**Calculated transverse speed of sound, elastic constant C12, minimum optical phonon frequency and elastic constant C33 for crystals of space group R3m**

Each of the 15 crystals of space group R3m in this table has its transverse speed of sound, elastic constant C12, minimum optical phonon frequency and elastic constant C33 given, calculated with MACE-MPA-0+D3(BJ) in MACE 0.3.16.

\begin{tabular}{lrrrr}
\hline
crystal & transverse speed of sound (km/s) & C12 (GPa) & min. optical phonon at Γ (cm⁻¹) & C33 (GPa) \\
\hline
ScZnAlO4 & 2.5 & 175.70 & 91.7 & 271 \\
Y2Al2InN5 & 3.7 & 160.14 & 68.9 & 398 \\
Y2AlInN4 & 3.8 & 137.68 & 83.6 & 364 \\
Zn2Al2CdO6 & 2.8 & 132.74 & 41.6 & 318 \\
Zn2Ga2CdO6 & 2.3 & 131.60 & 37.2 & 269 \\
ScInCdO4 & 2.4 & 126.05 & 54.8 & 216 \\
AlInCdO4 & 2.5 & 110.79 & 70.8 & 289 \\
MgZn3CdO5 & 2.6 & 89.69 & 42.7 & 214 \\
CuSiAsS & 2.7 & 68.11 & 77.6 & 160 \\
CuSiBiS & 1.8 & 50.65 & 44.8 & 121 \\
CuSiSbS & 2.3 & 49.05 & 63.4 & 134 \\
LiBrO3 & 1.7 & 32.36 & -32.7 & 36 \\
Hg4Te3Se & 1.3 & 32.03 & 18.2 & 62 \\
Bi3Sb5 & 1.2 & 23.51 & 29.1 & 29 \\
NbAu3Te3Se & 1.3 & 22.97 & 16.5 & 47 \\
\hline
\end{tabular}

The minimum optical phonon frequency ranges from -32.7 cm⁻¹ for LiBrO3 up to 91.7 cm⁻¹ for ScZnAlO4. Crystals with a higher minimum optical phonon frequency mostly have a higher transverse speed of sound too.

Y2Al2InN5 and ScZnAlO4 are one counterexample. The minimum optical phonon frequency of ScZnAlO4 (91.7 cm⁻¹) is higher than that of Y2Al2InN5 (68.9 cm⁻¹), but the transverse speed of sound of ScZnAlO4 (2.5 km/s) is lower than that of Y2Al2InN5 (3.7 km/s). Compare CuSiSbS with Zn2Al2CdO6 as well. The minimum optical phonon frequency is higher for CuSiSbS (63.4 cm⁻¹) than for Zn2Al2CdO6 (41.6 cm⁻¹), and still the transverse speed of sound of CuSiSbS is lower: 2.3 km/s against 2.8 km/s. The 5 crystals that contain aluminium have a mean minimum optical phonon frequency of 71.3 cm⁻¹. The others average 35.2 cm⁻¹. In CuSiAsS 77.6 cm⁻¹, CuSiSbS 63.4 cm⁻¹, CuSiBiS 44.8 cm⁻¹, one element moves down its group and the minimum optical phonon frequency decreases step by step.

A word on the phonon table. Negative values mark imaginary frequencies, and a structure with an imaginary frequency is not stable in this form.